**Substitution energy, distance to the site's neighbours and maximum gap near the Fermi level in antimony-doped crystals**

This table covers 8 antimony-doped crystals. Its columns hold the substitution energy, distance to the site's neighbours and maximum gap near the Fermi level, which we obtain from PBE calculations in GPAW 26.7.0.

| crystal | crystal structure | defect | substitution energy (eV) | mean distance to neighbours (Å) | max. gap near the Fermi level (eV) |
|---|---|---|---|---|---|
| Si3Ge5 | P3m1 | Sb-doped, cell of 32 atoms | 0.82 | 2.6553 | 0.23 |
| Ge2SnTe2Se | P3m1 | Sb-doped, cell of 24 atoms | 0.68 | 2.9576 | 0.35 |
| Si | diamond | Sb-doped, cell of 32 atoms | 0.99 | 2.5858 | 0.51 |
| MoS2 | – | Sb-doped, sheet, cell of 36 atoms | 5.20 | 2.5841 | 0.76 |
| GeSe | – | Sb-doped, sheet, cell of 36 atoms | 1.48 | 2.7980 | 0.88 |
| GeBi2Te4 | – | Sb-doped, sheet, cell of 28 atoms | 1.17 | 3.0123 | 0.88 |
| Al3AsP2 | P3m1 | Sb-doped, cell of 48 atoms | 1.35 | 2.5923 | 1.40 |
| CdSO4 | Pmn2_1 | Sb-doped, cell of 24 atoms | 2.59 | 2.5346 | 3.12 |

We find the largest maximum gap near the Fermi level for Sb-doped CdSO4, at 3.12 eV, and the smallest maximum gap near the Fermi level for Sb-doped Si3Ge5, at 0.23 eV. Crystals with a higher substitution energy mostly have a larger maximum gap near the Fermi level as well. Compare Sb-doped MoS2 and Sb-doped Al3AsP2. The substitution energy of Sb-doped MoS2 is higher, 5.20 eV against 1.35 eV, but its maximum gap near the Fermi level is smaller: 0.76 eV against 1.40 eV. On average, the maximum gap near the Fermi level is 0.58 eV for the 4 crystals that contain germanium and 1.45 eV for the others. These are neutral defects. Their energies use the pure elements as the reservoir for exchanged atoms.